Table of minimum optical phonon frequency, shear modulus and maximum zone-centre phonon frequency without LO shift for crystals that contain nitrogen

The table below lists the minimum optical phonon frequency, shear modulus and maximum zone-centre phonon frequency without LO shift of 14 crystals that contain nitrogen, which I calculated with PET-OMAD-S+D3(BJ) in UPET 0.3.1.

| crystal | min. optical phonon at Γ (cm⁻¹) | shear modulus (GPa) | max. phonon at Γ, no LO shift (cm⁻¹) |
|---|---|---|---|
| Ti3Si3N8 (P-6) | 112 | 47 | 966.10 |
| AlGa2BiN4 (Pm) | 84 | 50 | 697.25 |
| AlGa3B4P4N4 (P-6m2) | 70 | 54 | 978.94 |
| AlB5P3N3 (Cm) | 59 | 65 | 1383.54 |
| ScGa5N6 (P3m1) | 58 | 77 | 727.42 |
| Ga6InN7 (R3m) | 53 | 89 | 727.04 |
| Y2ScGaN4 (R3m) | 90 | 89 | 639.52 |
| Sc2GaIn2N5 (R3m) | 79 | 102 | 639.11 |
| Y2Sc3GaN6 (C2/m) | −31 | 119 | 637.55 |
| Y2ScAlN4 (P2/m) | 75 | 120 | 664.80 |
| Y2Sc3InN6 (C2/m) | 126 | 125 | 615.82 |
| ScInN2 (P4/mmm) | 166 | 127 | 535.62 |
| Sc5GaIn2N8 (Cm) | 107 | 129 | 665.00 |
| Sc2AlInN4 (C2/m) | 170 | 133 | 665.66 |

The lowest shear modulus in this set is that of Ti3Si3N8 (47 GPa), and the highest is that of Sc2AlInN4 (133 GPa). As a rule, though with some exceptions, I find a lower maximum zone-centre phonon frequency without LO shift for crystals whose shear modulus is higher. The tendency does not hold for Sc2AlInN4 and Y2Sc3GaN6. The shear modulus of Sc2AlInN4 is higher (133 GPa, against 119 GPa for Y2Sc3GaN6). Its maximum zone-centre phonon frequency without LO shift is higher (665.66 cm⁻¹, against 637.55 cm⁻¹). A similar departure occurs for Sc5GaIn2N8 relative to Sc2GaIn2N5: the shear modulus is higher for Sc5GaIn2N8 (129 GPa versus 102 GPa), but the maximum zone-centre phonon frequency without LO shift is higher for Sc5GaIn2N8 (665.00 cm⁻¹ versus 639.11 cm⁻¹). The 9 crystals that contain scandium have a mean shear modulus of 113 GPa, compared with 61 GPa for the others. Where the table shows a negative phonon frequency, the mode is imaginary. The structure in question is therefore not stable in the form I computed.